Formation energy and minimum direct gap of crystals of space group Fm-3m

Here are calculated values for 13 crystals of space group Fm-3m, covering formation energy and minimum direct gap, obtained with PBEsol using SIESTA 5.4.2. The mean atomic mass does not depend on the calculations at all, as it is fixed by the formula.

\begin{tabular}{lrrr}
\hline
crystal & formation energy (eV/atom) & mean atomic mass (u) & minimum direct gap (eV) \\
\hline
Rb2TlSbCl6 & -1.493 & 71 & 1.1 \\
LaScAl2O6 & -3.348 & 33 & 1.8 \\
CsLiTa2O6 & -2.734 & 60 & 2.0 \\
Sr6GeO8 & -2.702 & 48 & 2.0 \\
Li2SnCl6 & -1.243 & 38 & 2.0 \\
Ba2CaMoO6 & -3.005 & 51 & 2.1 \\
La2ZrZnO6 & -3.028 & 53 & 2.3 \\
NaLaZr2O6 & -3.296 & 44 & 2.6 \\
Ba2ScTaO6 & -3.463 & 60 & 3.0 \\
Rb2ScTlCl6 & -2.043 & 63 & 3.2 \\
Cs2PtH6 & -0.571 & 52 & 3.9 \\
GeF3 & -2.212 & 32 & 3.9 \\
Na6S2ClO8F & -2.002 & 21 & 4.9 \\
\hline
\end{tabular}

Cs2PtH6 has the highest formation energy in the table at −0.571 eV/atom, while Ba2ScTaO6 has the lowest at −3.463 eV/atom. There is no obvious connection between the minimum direct gap and the formation energy across these crystals. Averaged over the 8 entries that contain oxygen, the formation energy is −2.947 eV/atom, while the remaining crystals average −1.512 eV/atom.